For 11 gallium-doped crystals that contain aluminium, the table gives the distance to the site's neighbours and change in volume per atom. These are calculated values, obtained with PET-OMat-S in UPET.

```
crystal     crystal structure                                                              defect  mean distance to neighbours (Å)  change in volume (%)
NbAl3                  I4/mmm                                          Ga-doped, cell of 36 atoms                             2.84                   0.0
ZnAl2                   P-3m1  Ga-doped, −3% biaxial strain in the (0001) plane, cell of 27 atoms                             2.83                   0.4
Al4Cu3                   C2/m                                          Ga-doped, cell of 35 atoms                             2.73                   0.2
AlSb              zinc blende                                          Ga-doped, cell of 32 atoms                             2.69                   0.0
TiNbAl2Ru4             P4/mmm                                          Ga-doped, cell of 32 atoms                             2.66                   0.1
TiAlRu2               Heusler                                          Ga-doped, cell of 32 atoms                             2.65                   0.1
Al2Fe3Si3                 P-1                                          Ga-doped, cell of 32 atoms                             2.59                   0.9
InAlN2                   P3m1                                          Ga-doped, cell of 36 atoms                             2.04                   0.5
YAlO3                    Pnma                                          Ga-doped, cell of 40 atoms                             1.99                   1.2
Sr2TaAlO6               Fm-3m                                          Ga-doped, cell of 40 atoms                             1.98                   1.2
Al2SiO5                   P-1                                          Ga-doped, cell of 32 atoms                             1.84                   2.6
```

The change in volume per atom and the distance to the site's neighbours tend to move in opposite directions, so a larger change in volume per atom usually comes with a smaller distance to the site's neighbours. The trend does not hold for Ga-doped ZnAl2 and Ga-doped TiNbAl2Ru4. With 0.4 % against 0.1 %, Ga-doped ZnAl2 has the larger change in volume per atom, and still its distance to the site's neighbours, at 2.83 Å, is larger than that of Ga-doped TiNbAl2Ru4, at 2.66 Å. If we split the table, the 3 crystals that contain oxygen come to a mean distance to the site's neighbours of 1.94 Å, compared with 2.63 Å for the remaining ones. The distance to the site's neighbours is largest for Ga-doped NbAl3, with 2.84 Å, and smallest for Ga-doped Al2SiO5, with 1.84 Å.